LDA calculations in GPAW 26.7.0 give the band gap, electron affinity and ionisation energy of the 8 sheets that contain platinum listed here. These calculations use structures previously relaxed with rev-vdW-DF2.

| crystal | form | band gap (eV) | electron affinity (eV) | ionisation energy (eV) |
|---|---|---|---|---|
| PtSnS4 | 3 layers | 0.768 | 5.40 | 6.165 |
| PtSnP2Se6 | single layer | 0.947 | 4.71 | 5.657 |
| PtSe2 | 2 layers | 0.262 | 4.90 | 5.161 |
| PtSeS | 3 layers | 0.280 | 5.12 | 5.399 |
| PtS2 | single layer | 1.708 | 4.86 | 6.564 |
| MnPtS4 | single layer | 0.356 | 5.92 | 6.280 |
| PtSnSe2S2 | 2 layers | 0.613 | 5.04 | 5.652 |
| PtSn3Se8 | single layer | 0.832 | 5.16 | 5.989 |

In most cases, the crystals with the higher ionisation energy also have the larger band gap. Compare MnPtS4 with PtSnP2Se6: ionisation energy 6.280 eV against 5.657 eV, band gap 0.356 eV against 0.947 eV. The ionisation energy of MnPtS4 is higher, and still its band gap is smaller. At 1.708 eV, the band gap of PtS2 is the largest in the table. At 0.262 eV, that of PtSe2 is the smallest.